What you see in the table are the band gaps of 8 crystals that contain aluminium, calculated with PBE using Quantum ESPRESSO. We didn't compute the mean atomic mass. It is set by the formula of each crystal.

\begin{tabular}{lrrr}
\hline
crystal & structure & band gap (eV) & mean atomic mass (u) \\
\hline
La3AlB & Pm-3m & 0.000 & 90.9 \\
TiAlMo6 & Pm-3 & 0.000 & 81.3 \\
Al4CuPt & I422 & 0.000 & 61.1 \\
La2YAlO6 & P3m1 & 2.659 & 49.0 \\
AlGa5SbN5 & Cm & 0.000 & 47.3 \\
AlGa6InN8 & Pm & 1.366 & 42.0 \\
Sc4Al2InN7 & Cm & 0.986 & 31.9 \\
Al7GaN8 & P3m1 & 3.366 & 23.2 \\
\hline
\end{tabular}

Roughly speaking, the crystals with the larger band gap are the ones with the lower mean atomic mass, though there are exceptions. La2YAlO6 and Sc4Al2InN7 go against the trend. La2YAlO6 has the larger band gap of the two (2.659 eV versus 0.986 eV), but its mean atomic mass of 49.0 u is higher than the 31.9 u we get for Sc4Al2InN7.